We calculated the minimum direct gaps of 16 crystals that contain germanium. The method was PBE+D3, and the program was VASP. Before these calculations, all structures had been relaxed with PBEsol. The calculations do not give the mean atomic mass. We obtain it from the formula.

```
crystal     structure  mean atomic mass (u)  minimum direct gap (eV)
SiGe5N8          R-3m                    36                    2.240
MgGeN2         Pna2_1                    31                    2.803
Na3AlGeSe        Ima2                    41                    0.726
GeSnN2           Ima2                    55                    1.475
Ge2SiN4        P2_1/m                    33                    2.830
SrSiGePbO6       Pmmm                    49                    1.107
GeO2           rutile                    35                    1.600
GeSnO4           Cmmm                    43                    1.017
SiGeO4           C2/m                    27                    4.379
Li2GeO3        Cmc2_1                    22                    3.858
SiGe2Sn         I-42d                    73                    0.413
SiGe7            C2/m                    67                    0.253
Si2GeO6            C2                    25                    4.910
SiGeO4         I4_1md                    27                    2.922
Si2GeN4        P2_1/m                    26                    3.707
Ge3SnO8          Cmmm                    39                    1.220
```

The minimum direct gap is largest for Si2GeO6 (4.910 eV) and smallest for SiGe7 (0.253 eV). In most cases, a crystal with a larger minimum direct gap has a lower mean atomic mass. This is a tendency, not a law. Compare GeSnN2 and Na3AlGeSe: minimum direct gap 1.475 eV and 0.726 eV, mean atomic mass 55 u and 41 u. Here the crystal with the larger minimum direct gap has the higher mean atomic mass, against the trend. The minimum direct gap averages 1.031 eV over the 4 crystals that contain tin. Over the other crystals it averages 2.611 eV.